Data brief: volume per atom and density of crystals that contain antimony

Below are volume per atom and density of 9 crystals that contain antimony. None of the values is measured. They were computed in UPET 0.3.1 with PET-OMAD-S. The formula determines the mean atomic mass. No calculation was involved.

| crystal | volume per atom (Å³) | density (g/cm³) | mean atomic mass (u) |
|---|---|---|---|
| K2NbSbO6 (P4/mmm) | 12.658 | 5.10 | 38.9 |
| B8Sb3As4N (P3m1) | 14.277 | 5.56 | 47.8 |
| CuSbS2 (R3m) | 21.274 | 4.87 | 62.4 |
| Al3Sb2N (P3m1) | 21.933 | 4.27 | 56.4 |
| Ga6SbAs3P2 (Cm) | 22.628 | 5.06 | 68.9 |
| Zn2CdSb2 (P-3m1) | 23.308 | 6.93 | 97.3 |
| Ga5Sb2As3 (R3m) | 24.982 | 5.43 | 81.7 |
| AgSb2 (P2_1/c) | 28.643 | 6.79 | 117.1 |
| CdSnSb2 (I-42d) | 34.235 | 5.76 | 118.7 |

No crystal here exceeds CdSnSb2 in volume per atom, at 34.235 Å³. None falls below K2NbSbO6, at 12.658 Å³. Sorting by mean atomic mass roughly sorts by volume per atom too. The crystals with a higher mean atomic mass mostly show a larger volume per atom. CuSbS2 goes against this trend. Its mean atomic mass is higher than that of Al3Sb2N, 62.4 u against 56.4 u. Yet its volume per atom is smaller, 21.274 Å³ against 21.933 Å³.